19 crystals of space group P-1, each with its mean nearest-neighbour distance and band gap. The numbers come from my PBE calculations in Quantum ESPRESSO.

```
crystal      mean nearest-neighbour distance (Å)  band gap (eV)
Ca8SbAsP2I4                               3.0078            1.3
YSc8InN10                                 2.2252            0.5
HfSiGeSnO8                                1.8797            1.9
Pb2B2O5                                   1.6066            2.7
Li2BiSbF12                                1.9903            2.9
Zr2HfTiO8                                 2.0276            2.5
RuP4                                      2.2247            1.1
MgZnO2                                    2.1319            2.0
HfSi2SnO8                                 1.8328            2.6
Al2SiO5                                   1.7338            5.4
Na4SiO4                                   1.9665            3.2
Sr5Sb3O12                                 2.1512            0.0
MnP4                                      2.2174            0.4
Y2Sc4AlInN8                               2.2311            0.7
Li2BiAsF12                                1.9203            2.8
Hf2SiSnO8                                 1.9213            2.8
V4HCl                                     2.1483            0.0
AlPbH2O2F3                                1.4911            4.5
Cd2B2O5                                   1.5673            2.5
```

The 3 crystals that contain aluminium have a mean band gap of 3.5 eV. The others average 1.8 eV. Crystals with a larger band gap mostly have a smaller mean nearest-neighbour distance. Compare Na4SiO4 and Cd2B2O5. The band gap of Na4SiO4 is larger (3.2 eV against 2.5 eV), but its mean nearest-neighbour distance, 1.9665 Å, is larger than that of Cd2B2O5, 1.5673 Å. I see one more departure in Ca8SbAsP2I4 and V4HCl. Although Ca8SbAsP2I4 has the larger band gap at 1.3 eV (V4HCl: 0.0 eV), the mean nearest-neighbour distance of Ca8SbAsP2I4 is larger, at 3.0078 Å compared with 2.1483 Å for V4HCl. Some of these crystals exist only on paper. Whether all of them can be made is not something these calculations show.